Effective hole mass and band gap of single layers: calculated values

We consider 10 single layers. For each of them, effective hole mass and band gap were calculated with PBE+D3, using CP2K. All crystal structures had been optimized with PBE+D3(BJ) before the calculations.

```
crystal   hole mass (mₑ)  band gap (eV)
CaBiS2F              0.1          0.722
Sb2Se3               0.6          0.805
BiSb3Te6             0.2          0.816
GaAgBr4              0.9          1.434
SnS2                 0.5          1.554
GeP                  0.6          1.681
In2SeS               4.0          1.749
GaSe                 3.0          2.015
Hg2GeO4              6.1          2.458
SiS2                 1.5          3.264
```

Look at the column for the effective hole mass. Its largest entry, 6.1 mₑ, is that of Hg2GeO4. Its smallest entry, 0.1 mₑ, is that of CaBiS2F. A tendency appears when we sort by the band gap. As the band gap becomes larger, the effective hole mass mostly becomes larger. An exception to the trend: SiS2 has a larger band gap than In2SeS (3.264 eV against 1.749 eV), but a smaller effective hole mass (1.5 mₑ against 4.0 mₑ).